Comparison of oxygen vacancies by gap between filled and empty levels and defect formation energy

Below are 10 oxygen vacancies with their gap between filled and empty levels and defect formation energy, each calculated in Quantum ESPRESSO using PBEsol.

```
crystal,crystal structure,defect,gap between filled and empty levels (eV),defect formation energy (eV)
BaO2,I4/mmm,"O vacancy, cell of 23 atoms",2.16,-2.166
ZnHgO2,R3m,"O vacancy (1-fold site), cell of 27 atoms",0.82,0.235
NaSr2ClO6,Fm-3m,"O vacancy, cell of 39 atoms",1.04,1.389
Ba2CdWO6,Fm-3m,"O vacancy, cell of 29 atoms",1.13,4.140
AlBiO3,R3c,"O vacancy, cell of 39 atoms",0.83,4.910
Zn2AlGa3O8,R-3m,"O vacancy (next to 1 Al, 2 Ga and 1 Zn), cell of 27 atoms",1.56,5.167
Si3GeO8,C2/m,"O vacancy (site 1 of 3), cell of 35 atoms",3.38,5.319
MgZnO2,Cm,"O vacancy (site 2 of 6), cell of 35 atoms",1.61,5.352
SiO2,P1,"O vacancy (site 4 of 8), cell of 23 atoms",4.88,5.630
LiAlO2,R-3m,"O vacancy, −0.75% biaxial strain in the (0001) plane, cell of 27 atoms",4.21,6.848
```

- A larger gap between filled and empty levels mostly goes with a higher defect formation energy.
- Exceptions exist, among them the O vacancy in BaO2 and the O vacancy in AlBiO3. The gap between filled and empty levels of the O vacancy in BaO2 is larger (2.16 eV versus 0.83 eV), while its defect formation energy is lower (−2.166 eV versus 4.910 eV).
- At the top in defect formation energy stands the O vacancy in LiAlO2 with 6.848 eV, at the bottom the O vacancy in BaO2 with −2.166 eV.
- The crystals the O vacancy in ZnHgO2 and the O vacancy in AlBiO3 have nearly the same gap between filled and empty levels, 0.82 eV and 0.83 eV, but clearly different defect formation energies, 0.235 eV and 4.910 eV.
- The 3 crystals that contain aluminium have a mean defect formation energy of 5.642 eV, the rest 2.843 eV.

These are neutral defects. Their energies count atoms as exchanged with the pure elements.